Calculated here with PET-OMat-S+D3(BJ) in UPET: transverse speed of sound and mean nearest-neighbour distance of 12 crystals of space group R3, one row per crystal.

| crystal | transverse speed of sound (km/s) | mean nearest-neighbour distance (Å) |
|---|---|---|
| Li7VO6 | 4.688 | 1.88 |
| Sc2AlN3 | 4.153 | 2.01 |
| Zr3Si3N8 | 3.959 | 1.81 |
| Co4SbAs3S4 | 3.827 | 2.29 |
| Co4Sb3AsS4 | 3.481 | 2.33 |
| Zr3Ge3N8 | 3.111 | 1.90 |
| Ru4SiGe3 | 2.931 | 2.43 |
| Y2GaN3 | 2.730 | 2.09 |
| AlGa2InS6 | 2.663 | 2.40 |
| AlGa4InAs6 | 2.657 | 2.47 |
| Sr2CaGa3Sn3H3 | 2.459 | 2.17 |
| AlGa4InSb6 | 2.178 | 2.67 |

There is a general tendency for a larger mean nearest-neighbour distance to come with a lower transverse speed of sound. An exception is Ru4SiGe3 against Sr2CaGa3Sn3H3. Its mean nearest-neighbour distance is larger (2.43 Å against 2.17 Å), yet its transverse speed of sound is higher (2.931 km/s against 2.459 km/s).